For 12 crystals that contain gallium, the bulk modulus, Poisson's ratio and estimated Vickers hardness were calculated with SevenNet-l3i5+D3(BJ) using SevenNet, and the table gives the results.

| crystal | structure | bulk modulus (GPa) | Poisson's ratio | estimated Vickers hardness (GPa) |
|---|---|---|---|---|
| GaAlN2 | P3m1 | 190.87 | 0.2696 | 16 |
| Al4GaP5 | I-4 | 92.35 | 0.3044 | 6 |
| GaAlP2 | P3m1 | 87.41 | 0.2991 | 6 |
| Al4GaAs4P | I-4 | 77.30 | 0.3220 | 5 |
| Ga5SbAs2P2 | Imm2 | 67.44 | 0.3080 | 4 |
| GaAs | zinc blende | 65.99 | 0.3169 | 4 |
| Al2GaInSbAs3 | Cm | 60.04 | 0.3205 | 4 |
| Ga3In4As7 | R3m | 57.37 | 0.3132 | 4 |
| GaInAs2 | P3m1 | 54.30 | 0.3045 | 4 |
| Al2GaIn3Sb6 | Cm | 44.31 | 0.3559 | 2 |
| AlGa2InSb4 | Cm | 43.44 | 0.3373 | 2 |
| GaInSb2 | P3m1 | 39.78 | 0.3472 | 2 |

- In most pairs, the crystal with the higher estimated Vickers hardness has the lower Poisson's ratio.
- Al4GaAs4P and Ga5SbAs2P2 run against this tendency: Al4GaAs4P has the higher estimated Vickers hardness (5 GPa against 4 GPa), yet its Poisson's ratio is higher, 0.3220 against 0.3080.
- The 5 crystals that contain antimony have a mean Poisson's ratio of 0.3338, the others one of 0.3042.